For 7 crystals of space group P3m1, volume per atom and maximum zone-centre phonon frequency without LO shift were calculated with Stillinger-Weber using LAMMPS. The results are listed below.

| crystal | volume per atom (Å³) | max. phonon at Γ, no LO shift (cm⁻¹) |
|---|---|---|
| Cd3Te2Se | 31.79 | 237.34 |
| Cd3TeSeS | 28.63 | 350.66 |
| Zn3Te2Se | 26.43 | 314.58 |
| Cd3SeS2 | 25.76 | 371.61 |
| Hg3Te2Se | 31.77 | 203.70 |
| Cd3HgS4 | 24.91 | 378.79 |
| Cd3HgTeSe3 | 29.12 | 252.80 |

Volume per atom and maximum zone-centre phonon frequency without LO shift tend to move in opposite directions: where volume per atom is larger, maximum zone-centre phonon frequency without LO shift is usually lower. Cd3Te2Se and Hg3Te2Se do not fit this pattern. Volume per atom is larger for Cd3Te2Se (31.79 Å³ against 31.77 Å³), while its maximum zone-centre phonon frequency without LO shift is higher (237.34 cm⁻¹ against 203.70 cm⁻¹). The highest maximum zone-centre phonon frequency without LO shift in the table belongs to Cd3HgS4 at 378.79 cm⁻¹, the lowest to Hg3Te2Se at 203.70 cm⁻¹. The 3 entries that contain sulfur have an average maximum zone-centre phonon frequency without LO shift of 367.02 cm⁻¹, compared with 252.10 cm⁻¹ for all other entries.